Calculated distance to the site's neighbours and change in volume per atom of point defects in crystals that contain germanium

We calculated the distance to the site's neighbours and change in volume per atom of 10 point defects in crystals that contain germanium with PBE, using CP2K 2026.2. The results are given in the table.

\begin{tabular}{lrrrr}
\hline
crystal & crystal structure & defect & mean distance to neighbours (Å) & change in volume (\%) \\
\hline
ZrPtGe & half-Heusler & Lu-doped, cell of 24 atoms & 2.7583 & 1.1 \\
Ge7C & P3m1 & 3.57\% Bi & 2.6889 & 3.2 \\
SiGe5 & Imm2 & In-doped, +1\% biaxial strain in the (001) plane, cell of 30 atoms & 2.5908 & 0.9 \\
Si3Ge4Sn & Pmm2 & 6.25\% As & 2.5855 & 0.8 \\
Ti4Co7Ge6 & Im-3m & Pt-doped, cell of 34 atoms & 2.4958 & 2.1 \\
Si6Ge5Sn & P3m1 & 5.56\% Ga & 2.4652 & 0.3 \\
Ge & P6\_3/mmc & 2.78\% N, −2\% biaxial strain in the (0001) plane & 2.1397 & -1.4 \\
Si4Ge5Sn & Cm & C-doped, cell of 30 atoms & 2.0853 & -4.4 \\
SiGe & zinc blende & N-doped, cell of 32 atoms & 2.0348 & -4.0 \\
SnGeSiC & P3m1 & 11.1\% B & 1.9958 & 0.4 \\
\hline
\end{tabular}

The change in volume per atom is largest for Ge7C with 3.57% Bi and smallest for C-doped Si4Ge5Sn. Crystals with a larger distance to the site's neighbours mostly have a larger change in volume per atom as well. The tendency does not hold for In-doped SiGe5 and Pt-doped Ti4Co7Ge6. Although the distance to the site's neighbours of In-doped SiGe5 is larger (2.5908 Å against 2.4958 Å), its change in volume per atom is smaller (0.9 % against 2.1 %). Ge with 2.78% N and SnGeSiC with 11.1% B likewise depart from the trend. Of the two, Ge with 2.78% N has the larger distance to the site's neighbours (2.1397 Å and 1.9958 Å). The change in volume per atom of Ge with 2.78% N (-1.4 %) is nonetheless smaller than that of SnGeSiC with 11.1% B (0.4 %). The 6 crystals that contain silicon have a mean change in volume per atom of -1.0 %. The others have a mean of 1.2 %.